# Effective electron mass and effective hole mass of crystals that contain gallium: calculated values

We calculated the effective electron mass and effective hole mass of 14 crystals that contain gallium with HSE06, using VASP 6.6.1, and collected the results in the table below.

| crystal | structure | electron mass (mₑ) | hole mass (mₑ) |
|---|---|---|---|
| GaAuS2 | I-42d | 0.12 | 0.36 |
| Al3Ga2InSb6 | P3m1 | 0.08 | 0.18 |
| GaAlSb2 | P3m1 | 0.11 | 0.16 |
| Ba2GaIn3O8 | P3 | 0.35 | 0.98 |
| Al3GaTe2S4 | Cm | 0.39 | 1.69 |
| NaGaS2 | I-42d | 0.29 | 0.67 |
| GaIn6As7 | R3 | 0.03 | 0.07 |
| Al5Ga3As4P4 | Cm | 0.25 | 0.25 |
| GaCuO2 | R-3m | 0.46 | 2.31 |
| Al3GaSb3P | R3m | 0.16 | 0.20 |
| LuGaO3 | cubic perovskite | 0.47 | 0.77 |
| SrAlGaS4 | P4/nbm | 0.38 | 0.86 |
| AgGaS2 | I-42d | 0.19 | 0.56 |
| NaGaSe2 | I-42d | 0.23 | 0.53 |

Of the crystals listed, LuGaO3 had the largest effective electron mass (0.47 mₑ) and GaIn6As7 the smallest (0.03 mₑ). Across the table, the effective hole mass and the effective electron mass mostly increased together. The tendency did not hold for Ba2GaIn3O8 compared with LuGaO3: with a larger effective hole mass (0.98 mₑ against 0.77 mₑ), Ba2GaIn3O8 had a smaller effective electron mass, 0.35 mₑ against 0.47 mₑ.